## Computed density, minimum optical phonon frequency, formation energy and lattice parameter a of selected crystals of space group I4/mcm that contain copper

For 6 crystals of space group I4/mcm that contain copper, the density, minimum optical phonon frequency, formation energy and lattice parameter a given here were calculated with PBEsol, using the unnamed plane-wave code.

\begin{tabular}{lrrrr}
\hline
crystal & density (g/cm³) & min. optical phonon at Γ (cm⁻¹) & formation energy (eV/atom) & a (Å) \\
\hline
Al2Cu & 4.5 & 146 & -0.18 & 5.99 \\
Al5Cu & 3.4 & 103 & -0.03 & 6.20 \\
In2Cu & 8.5 & 73 & -0.02 & 6.58 \\
CuAg2 & 10.1 & 62 & 0.12 & 6.18 \\
CuIr2 & 18.5 & 55 & 0.43 & 6.11 \\
Th2Cu & 12.0 & 36 & -0.09 & 7.21 \\
\hline
\end{tabular}

Of all entries, the density is highest for CuIr2 and lowest for Al5Cu, the values being 18.5 g/cm³ and 3.4 g/cm³ respectively. In general, a higher minimum optical phonon frequency goes together with a lower density in this set, although the relation is not strict. Al2Cu and Al5Cu illustrate that the relation is not strict: Al2Cu has the higher minimum optical phonon frequency of the two (146 cm⁻¹ against 103 cm⁻¹), yet the higher density (4.5 g/cm³ against 3.4 g/cm³).